This exercise uses calculated data for 17 point defects in crystals that contain tantalum. The table gives distance to the site's neighbours and density of states near the Fermi level, obtained with PBE+D3(BJ) in VASP.

| crystal | crystal structure | defect | mean distance to neighbours (Å) | DOS within 0.4 eV of the Fermi level (states/eV per atom) |
|---|---|---|---|---|
| TaW2MoS8 | P-6m2 | As-doped, cell of 36 atoms | 2.6442 | 0.21 |
| Ta2CS2 | R-3m | P-doped, cell of 35 atoms | 2.5127 | 0.25 |
| TaMoSe4 | P-6m2 | Br-doped, cell of 24 atoms | 2.6750 | 0.25 |
| ZrHf2TaSe8 | P2/m | Sn-doped, cell of 24 atoms | 2.7162 | 0.28 |
| TaSnSe4 | P-3m1 | 25% As | 2.6051 | 0.29 |
| TaMoSe2S2 | P-6m2 | Cl-doped, cell of 24 atoms | 2.5609 | 0.29 |
| TaW3Se4S4 | P3m1 | In-doped, cell of 36 atoms | 2.6761 | 0.33 |
| TaMoS4 | P-6m2 | Nb-doped, cell of 24 atoms | 2.4529 | 0.34 |
| TaWSe2S2 | P3m1 | 25% P | 2.4438 | 0.36 |
| ZrTaSe4 | C2/c | 25% Al | 2.5572 | 0.37 |
| HfTaW2Se8 | P-6m2 | 12.5% P | 2.6412 | 0.39 |
| TaMo3S8 | Imm2 | 12.5% Sb | 2.8364 | 0.43 |
| Ta3NbS8 | C2/m | 6.25% P | 2.4612 | 0.44 |
| TaAsCl | P-6m2 | Se-doped, cell of 24 atoms | 2.5696 | 0.47 |
| TaS2 | R-3m | I-doped, cell of 24 atoms | 2.8581 | 0.48 |
| TaFeS4 | P-6m2 | 6.25% Br | 2.6567 | 0.51 |
| TaNbSe2S2 | P3m1 | 5.56% As | 2.5720 | 0.56 |

Look at the column for the distance to the site's neighbours. Its largest entry, 2.8581 Å, is that of I-doped TaS2. Its smallest entry, 2.4438 Å, is that of TaWSe2S2 with 25% P. Does the distance to the site's neighbours follow the density of states near the Fermi level? For these crystals, no clear pattern emerges.